For 11 films that contain indium, the table lists the ionisation energy and electron affinity as computed with vdW-DF2. I ran all calculations in SIESTA. All structures were relaxed with PBEsol prior to the calculations reported here.

| crystal | crystal structure | film | ionisation energy (eV) | electron affinity (eV) |
|---|---|---|---|---|
| ScInN2(110) | – | 9 Å, Sc at the surface | 3.97 | 4.0 |
| Ba3In2O6(101) | I4/mmm | 4.1 Å | 4.48 | 3.3 |
| ScAlIn2N4(110) | – | 9 Å, Al at the surface | 4.48 | 4.4 |
| AlIn4Sb5(11-20) | R3m | 9.1 Å | 4.65 | 3.9 |
| GaInP2(110) | I-42d | 8.0 Å | 5.48 | 4.1 |
| AlGaInN3(11-20) | P3m1 | 8.1 Å | 5.51 | 4.5 |
| Al2Ga2InP5(11-20) | R3m | 7.8 Å | 5.61 | 4.1 |
| GaInN2(11-20) | P3m1 | 10.1 Å | 5.66 | 4.9 |
| InGaZnO4(11-20) | R3m | 6.6 Å | 6.63 | 5.0 |
| In2O3(001) | C2/m | 13.2 Å | 6.77 | 6.1 |
| In2Ge2O7(110) | C2/m | 5.2 Å | 7.57 | 6.2 |

I observe a tendency for the electron affinity to increase along with the ionisation energy, with some exceptions. An exception is found for Ba3In2O6(101) and ScInN2(110): the ionisation energy of Ba3In2O6(101) is higher (4.48 eV against 3.97 eV), yet its electron affinity is smaller (3.3 eV against 4.0 eV). In terms of electron affinity, In2Ge2O7(110) (6.2 eV) and Ba3In2O6(101) (3.3 eV) mark the two ends of the set.